### Density and lattice parameter a for crystals of space group P2_13 that contain selenium

Using UPET with PET-OMAD-S, we calculated the density and lattice parameter a of 12 crystals of space group P2_13 that contain selenium, and the results are collected in the table. Mean atomic mass is not a calculated result but follows from the chemical formula.

| crystal | mean atomic mass (u) | density (g/cm³) | a (Å) |
|---|---|---|---|
| PtBiSe | 161.0 | 12.001 | 6.4421 |
| PdBiSe | 131.5 | 9.902 | 6.4195 |
| IrSbSe | 131.0 | 11.036 | 6.1840 |
| NiBiSe | 115.5 | 9.908 | 6.1480 |
| IrAsSe | 115.4 | 10.957 | 5.9421 |
| PdTeSe | 104.3 | 8.059 | 6.3657 |
| PdAsSe | 86.8 | 7.681 | 6.0830 |
| PdSeS | 72.5 | 6.666 | 6.0063 |
| NiAsSe | 70.9 | 7.295 | 5.7845 |
| MoSeO | 63.6 | 7.405 | 5.5532 |
| Na3AsSe3 | 54.4 | 3.679 | 8.8262 |
| Na3PSe3 | 48.1 | 3.292 | 8.7918 |

Among all entries, Na3AsSe3 shows the largest lattice parameter a (8.8262 Å) and MoSeO the smallest (5.5532 Å). In this set, knowing the lattice parameter a of a crystal says little about its mean atomic mass. Along the series NiBiSe 6.1480 Å, PdBiSe 6.4195 Å, PtBiSe 6.4421 Å, only one element changes, moving down its group, and the lattice parameter a rises at each step.